Crystals with the spinel structure: elastic constant C44, bulk modulus, lattice parameter a and Young's modulus

For 14 crystals with the spinel structure, the elastic constant C44, bulk modulus, lattice parameter a and Young's modulus were computed at the MACE-MPA-0 level in MACE 0.3.16 and are listed here.

| crystal | C44 (GPa) | bulk modulus (GPa) | a (Å) | Young's modulus (GPa) |
|---|---|---|---|---|
| LiTi2Te4 | 14.89 | 41.91 | 11.5816 | 33 |
| CaMn2Se4 | 16.95 | 59.65 | 11.2113 | 18 |
| CaNi2Se4 | 23.44 | 60.63 | 10.8236 | 28 |
| Co2CuTe4 | 30.40 | 71.27 | 10.7450 | 80 |
| FeNi2Te4 | 35.51 | 54.74 | 10.6369 | 96 |
| Fe2HgS4 | 39.49 | 91.18 | 9.9764 | 60 |
| MgRh2O4 | 47.77 | 154.96 | 8.6606 | 99 |
| HfZn2O4 | 59.90 | 140.68 | 8.7739 | 123 |
| Mg2ZrO4 | 65.64 | 131.07 | 8.7198 | 140 |
| Ga2CuO4 | 69.12 | 145.02 | 8.4351 | 134 |
| Zn2SnO4 | 70.81 | 152.61 | 8.7507 | 132 |
| Sc2CdO4 | 72.58 | 132.43 | 9.0652 | 134 |
| Sc2ZnO4 | 87.81 | 157.85 | 8.8192 | 183 |
| MgAl2O4 | 140.37 | 185.96 | 8.1592 | 253 |

At the top of the range for lattice parameter a was LiTi2Te4 with 11.5816 Å. At the bottom was MgAl2O4 with 8.1592 Å. Crystals with a higher bulk modulus mostly had a smaller lattice parameter a, though not in every case. The trend did not hold for Sc2ZnO4 and Mg2ZrO4: Sc2ZnO4 had the higher bulk modulus (157.85 GPa, against 131.07 GPa for Mg2ZrO4), but its lattice parameter a, 8.8192 Å, was larger than that of Mg2ZrO4, 8.7198 Å. The mean lattice parameter a was 8.6730 Å among the 8 crystals that contain oxygen and 10.8291 Å among the rest.